# Calculated density and band gap for crystals that contain sodium

Below are density and band gap of 14 crystals that contain sodium. None of the values is measured. They were computed in GPAW with r2SCAN. Mean atomic mass comes from the chemical formula, not from the calculations.

| crystal | structure | mean atomic mass (u) | density (g/cm³) | band gap (eV) |
|---|---|---|---|---|
| NaGe5 | P-42_1m | 64.36 | 5.2 | 0.0 |
| NaBi | P4/mmm | 115.98 | 6.8 | 0.0 |
| NaAu3 | Fm-3m | 153.47 | 13.8 | 0.0 |
| NaLaPb2O6 | I-42m | 67.23 | 7.8 | 0.4 |
| CsNa2As | Heusler | 63.45 | 3.7 | 1.2 |
| NaAlS2 | P3m1 | 28.52 | 2.0 | 1.2 |
| NaBiPI | R3m | 97.46 | 5.5 | 1.3 |
| KNaMnCl6 | P312 | 36.64 | 2.2 | 1.7 |
| Na2SrSiS4 | P-42c | 36.24 | 2.3 | 2.7 |
| KNaPdH4 | I-4m2 | 24.65 | 2.6 | 2.7 |
| NaLi3H4 | Pm-3m | 5.98 | 1.0 | 4.1 |
| NaLaZr2O6 | Imm2 | 44.03 | 5.4 | 4.3 |
| Na2BrF | P4/mmm | 36.22 | 2.9 | 5.4 |
| Na3LiCl4 | Pm-3m | 27.21 | 2.2 | 6.2 |

The mean atomic mass and the density tend to rise together. Crystals with a higher mean atomic mass mostly have a higher density. KNaMnCl6 goes against this trend. Its mean atomic mass is higher than that of KNaPdH4, 36.64 u against 24.65 u. Yet its density is lower, 2.2 g/cm³ against 2.6 g/cm³.

The atoms of KNaMnCl6 are heavier on average. Still, KNaMnCl6 is the less dense of the two. Its atoms take up more room: 27.948 Å³ per atom against 15.811 Å³ for KNaPdH4. Density is mean atomic mass over volume per atom. The larger volume therefore explains the result. The density spans from 1.0 g/cm³ for NaLi3H4 to 13.8 g/cm³ for NaAu3.